The table lists the ionisation energy, minimum direct gap and mean nearest-neighbour distance of 11 films that contain arsenic, calculated with PBE in VASP 6.6.1.

\begin{tabular}{lrrrrr}
\hline
crystal & crystal structure & film & ionisation energy (eV) & minimum direct gap (eV) & mean nearest-neighbour distance (Å) \\
\hline
B2AsN(010) & Cm & 4.2 Å & 4.652 & 0.772 & 1.5862 \\
Al5As3P2(11-20) & R3m & 4.0 Å & 5.786 & 2.173 & 2.3551 \\
In5As2P2N(11-20) & R3m & 6.2 Å & 4.934 & 0.690 & 2.4576 \\
Ga2AsP(11-20) & – & 8 Å, As at the surface & 5.298 & 1.866 & 2.3819 \\
Ga4SbAsP2(100) & – & 8 Å, Sb at the surface & 5.147 & 1.703 & 2.3976 \\
Al3Ga2As5(100) & Imm2 & 4.1 Å & 5.466 & 1.823 & 2.4192 \\
Al3Sb2As(11-20) & P3m1 & 4.3 Å & 5.286 & 1.710 & 2.5359 \\
In3SbAs2(100) & Imm2 & 8.9 Å & 4.787 & 0.752 & 2.6974 \\
Al4SbAs3(010) & Cm & 8.3 Å & 5.205 & 1.306 & 2.4874 \\
GaInAsN(11-20) & P3m1 & 3.8 Å & 5.294 & 1.725 & 2.0512 \\
Ga2In3As3P2(11-20) & R3m & 4.2 Å & 5.306 & 1.828 & 2.4530 \\
\hline
\end{tabular}

In this table, ionisation energy and minimum direct gap tend to rise together. The tendency does not hold for In5As2P2N(11-20) and B2AsN(010). With 4.934 eV against 4.652 eV, In5As2P2N(11-20) leads in ionisation energy, while its minimum direct gap of 0.690 eV is smaller than the 0.772 eV of B2AsN(010). A mean ionisation energy of 5.436 eV holds for the 4 crystals that contain aluminium, and a mean of 5.060 eV for all others. The ionisation energy ranges from 4.652 eV for B2AsN(010) to 5.786 eV for Al5As3P2(11-20).